All values in the table are calculated results: the work function and maximum atomic spin moment of 6 films with (100) faces that contain germanium, obtained with r2SCAN in VASP. The structures we used were relaxed beforehand with a different method, PBE.

```
crystal            crystal structure                     film  work function (eV)  max. spin moment of an atom (μB)
Na2Mn3Al5Ge5(100)                  –  10 Å, Na at the surface               2.068                               3.1
Mn3Al5Fe2Ge5(100)                  –  10 Å, Fe at the surface               4.533                               2.9
MnGaGe(100)                   P4/nmm                    7.9 Å               4.578                               3.5
MnAlGe(100)                        –  10 Å, Mn at the surface               4.587                               3.3
Mn3Cr2Al5Ge5(100)                  –  10 Å, Cr at the surface               4.615                               3.3
Fe2SiGe(100)                    P2_1                    4.6 Å               4.618                               2.5
```

MnGaGe(100) comes out with the largest maximum atomic spin moment in the table, 3.5 μB, while Fe2SiGe(100) has the smallest, 2.5 μB. Knowing the maximum atomic spin moment of a crystal in this table does not tell us much about its work function.